For 6 crystals of space group C222_1 I ran PBEsol calculations in VASP. The table shows the resulting minimum direct gaps. The structures were relaxed beforehand with PBE, not with the method used for these values. The average atomic mass is fixed by the formula, so it doesn't depend on the calculations.

| crystal | minimum direct gap (eV) | mean atomic mass (u) |
|---|---|---|
| SiO2 | 5.4 | 20 |
| SiGeO4 | 4.0 | 27 |
| GeO2 | 3.2 | 35 |
| TiO2 | 3.2 | 27 |
| SnSiO4 | 2.9 | 35 |
| SnO2 | 2.0 | 50 |

Of all the entries, SiO2 comes out with the largest minimum direct gap (5.4 eV), while the smallest minimum direct gap belongs to SnO2 (2.0 eV). In general, the minimum direct gap goes down as the mean atomic mass goes up. Where the mean atomic mass is higher, the minimum direct gap tends to be smaller.

The mean minimum direct gap is 4.1 eV among the 3 crystals that contain silicon, against 2.8 eV among those that don't. Replacing one element by the next one down its group (SiO2 5.4 eV, GeO2 3.2 eV, SnO2 2.0 eV) lowers the minimum direct gap every time.